Calculated values of the density of states near the Fermi level and change in volume per atom follow for 7 point defects in crystals that contain aluminium. The method is PBE+D3, and the program is CP2K 2026.2.

```
crystal	crystal structure	defect	DOS within 0.4 eV of the Fermi level (states/eV per atom)	change in volume (%)
AlInSbAs	R3m	P-doped, cell of 28 atoms	0.074	-0.8
AlInSbP	R3m	Sn-doped, cell of 28 atoms	0.130	1.6
Al2PN	R-3m	14.3% C	0.172	-0.3
KNa3Al2In2	P-4m2	Sn-doped, cell of 32 atoms	0.240	0.2
AlCu3	Pmmn	25% Zn	0.300	-0.2
CaAlSi	P-6m2	Sn-doped, cell of 24 atoms	0.337	2.6
SrAl2	cubic Laves	25% Ba	0.506	2.2
```

In the table, SrAl2 with 25% Ba has the highest density of states near the Fermi level, at 0.506 states/eV per atom, and P-doped AlInSbAs has the lowest density of states near the Fermi level, at 0.074 states/eV per atom. A larger change in volume per atom generally goes with a higher density of states near the Fermi level. An exception: Sn-doped AlInSbP, with a larger change in volume per atom than AlCu3 with 25% Zn (1.6 % against -0.2 %), has a density of states near the Fermi level of 0.130 states/eV per atom, which is lower than the 0.300 states/eV per atom of AlCu3 with 25% Zn. Of the crystals in the table, 3 contain indium. Their mean density of states near the Fermi level is 0.148 states/eV per atom, against 0.329 states/eV per atom for the remaining ones.